The minimum direct gap, surface energy and electron affinity of 19 films with (11-20) faces that contain chlorine were computed with Quantum ESPRESSO, using PBEsol, and are shown in the following table.

```
crystal             crystal structure    film  minimum direct gap (eV)  surface energy (J/m²)  electron affinity (eV)
Li3AgPCl(11-20)                   R3m  14.2 Å                      1.6                   -0.6                    2.84
Cs3BrCl2(11-20)                 P-3m1   9.9 Å                      4.0                    0.2                    1.30
LiAg2BrCl2(11-20)                P3m1   3.8 Å                      2.6                    0.1                    3.66
ZnCdNCl(11-20)                    R3m   6.9 Å                      1.2                    0.4                    3.97
Ba2TlPCl2(11-20)                P-6m2   6.6 Å                      0.2                    0.4                    2.59
SrClF(11-20)                 P6_3/mmc   6.2 Å                      4.8                    0.6                    1.42
RbKCl2(11-20)                    R-3m   6.8 Å                      4.1                    0.3                    1.46
Na2HCl(11-20)                    R-3m   7.4 Å                      3.4                    0.3                    1.46
Na5BrCl4(11-20)                  R-3m   6.0 Å                      3.8                    0.4                    2.05
Li4NCl(11-20)                    R-3m   7.2 Å                      1.5                    0.6                    2.03
Cd2AsCl(11-20)                   P3m1   6.7 Å                      1.0                    0.2                    4.33
Cs2BrCl(11-20)                   R-3m   5.0 Å                      4.3                    0.2                    1.27
Cd2PCl(11-20)                     R3m   8.6 Å                      1.0                    0.2                    4.37
CuCl(11-20)                  wurtzite   7.5 Å                      1.4                    0.1                    3.99
Ca2SbCl(11-20)                   P3m1   9.2 Å                      1.3                    0.5                    2.79
Li2Ag2BrCl3(11-20)                R3m   7.6 Å                      2.6                    0.3                    3.55
RbBa2PCl2(11-20)                P-6m2   6.7 Å                      0.5                    0.5                    2.03
KClO3(11-20)                      R3m  11.4 Å                      5.3                    0.1                    1.28
Ca2BrCl3(11-20)                 P-6m2   9.4 Å                      4.1                    0.1                    2.01
```

In most cases, the crystals with a larger minimum direct gap are those with a smaller electron affinity. Compare LiAg2BrCl2(11-20) with RbBa2PCl2(11-20). The minimum direct gap of LiAg2BrCl2(11-20) is larger (2.6 eV against 0.5 eV), while its electron affinity is larger (3.66 eV against 2.03 eV), contrary to the tendency.